# Crystals that contain carbon compared by band gaps

The table below lists the band gaps of 6 crystals that contain carbon, calculated with LDA in PySCF. Before these calculations, all structures were relaxed using HSE06+D3. The mean atomic mass is not a calculated result. It follows directly from the formula.

```
crystal  structure  mean atomic mass (u)  band gap (eV)
Te2C        rutile                  89.1          1.354
CO2           Pnma                  14.7          7.798
CO2           Pa-3                  14.7          8.069
CS2         rutile                  25.4          2.997
CO2         rutile                  14.7          7.715
Se2C        rutile                  56.7          2.366
```

Of all entries, CO2 (Pa-3) has the largest band gap at 8.069 eV, while Te2C has the smallest at 1.354 eV. As a general tendency, a higher mean atomic mass goes with a smaller band gap in this table. Splitting the table, the 3 crystals that contain oxygen average 7.861 eV in band gap, while the remaining ones average 2.239 eV.